The table lists electron affinity and minimum direct gap for 21 films that contain silicon, all computed with PBE0@PBE in GPAW. The crystal structures used here were relaxed with PBEsol first.

| crystal | crystal structure | film | electron affinity (eV) | minimum direct gap (eV) |
|---|---|---|---|---|
| HfSiO4(110) | I4_1/amd | 7.0 Å | 2.67 | 6.853 |
| Y2Si2O7(110) | C2/m | 16.1 Å | 1.32 | 6.742 |
| SiO2(0001) | P3_221 | 7.3 Å | 3.97 | 6.352 |
| SiCO4(110) | C222_1 | 13.3 Å | 4.48 | 5.962 |
| In2Si2O7(110) | C2/m | 15.6 Å | 4.15 | 5.103 |
| Si2N2O(010) | Cmc2_1 | 5.5 Å | 2.85 | 4.976 |
| KAgSiO3(001) | C2/c | 5.0 Å | 1.15 | 4.939 |
| Hf3SiO8(010) | Cmmm | 9.9 Å | 3.96 | 4.776 |
| MgSiN2(110) | I-42d | 6.5 Å | 2.15 | 4.718 |
| SiGeO4(010) | Cmmm | 9.2 Å | 4.59 | 4.704 |
| SiGeN2O(010) | Cc | 8.5 Å | 3.32 | 4.564 |
| SiC(10-10) | P6_3mc | 10.7 Å, H-capped | 1.75 | 4.228 |
| Si3N4(0001) | P6_3/m | 7.3 Å | 2.98 | 4.084 |
| SnSiO4(010) | Cmmm | 9.7 Å | 4.89 | 3.896 |
| Si3Ge(11-20) | R3m | 3.9 Å, H-capped | 2.28 | 3.525 |
| SiGe(010) | Cm | 5.9 Å, H-capped | 2.66 | 2.791 |
| Si2Ge(010) | C2/m | 7.8 Å, H-capped | 2.85 | 2.536 |
| Si5Ge(010) | Imm2 | 11.6 Å, H-capped | 3.06 | 2.187 |
| Ca4SiGe(101) | P4/mmm | 16.4 Å | 1.68 | 1.832 |
| Si2Ge3Sn(010) | Imm2 | 18.2 Å, H-capped | 3.06 | 1.744 |
| ZrSiC2(11-20) | P3m1 | 6.6 Å | 3.04 | 1.542 |

SnSiO4(010) tops the table in electron affinity with 4.89 eV, while KAgSiO3(001) sits at the bottom with 1.15 eV. The minimum direct gap says little about the electron affinity here. With almost equal minimum direct gap (4.718 eV and 4.704 eV), MgSiN2(110) and SiGeO4(010) still differ clearly in electron affinity (2.15 eV and 4.59 eV).